Onset of strong absorption, extinction coefficient at 589 nm and refractive index at 193 nm across crystals that contain selenium

The rows hold 8 crystals that contain selenium. Their onset of strong absorption, extinction coefficient at 589 nm and refractive index at 193 nm are calculated values, obtained with r2SCAN (shifted to the HSE06 gap) in VASP. Unlike the other values, mean atomic mass is taken directly from the formula.

```
crystal             onset of absorption above 10 per μm (eV)  mean atomic mass (u)  extinction coefficient at 589 nm  refractive index at 193 nm
CuSeCN (P6_3mc)                                        4.228                    42                              0.00                         1.5
Ga2TeSeS (Cc)                                          3.216                    76                              0.00                         2.4
LaSeO (Cmce)                                           2.903                    78                              0.00                         2.4
MgAg2GeSe4 (I-4)                                       2.501                    79                              0.26                         2.5
In4Cu4Se5S3 (Imm2)                                     2.135                    75                              0.45                         2.6
Cu2SiSe3 (Cc)                                          2.048                    65                              0.52                         2.3
Pb3Te2Se (I4/mmm)                                      1.620                   159                              2.53                         1.2
Ge3Te2Se (I4/mmm)                                      0.779                    92                              6.73                         1.0
```

Of the crystals, 3 contain tellurium. Their mean extinction coefficient at 589 nm is 3.09, against 0.25 for the others. Onset of strong absorption and extinction coefficient at 589 nm run in opposite directions, as a rule. A higher onset of strong absorption mostly comes with a lower extinction coefficient at 589 nm.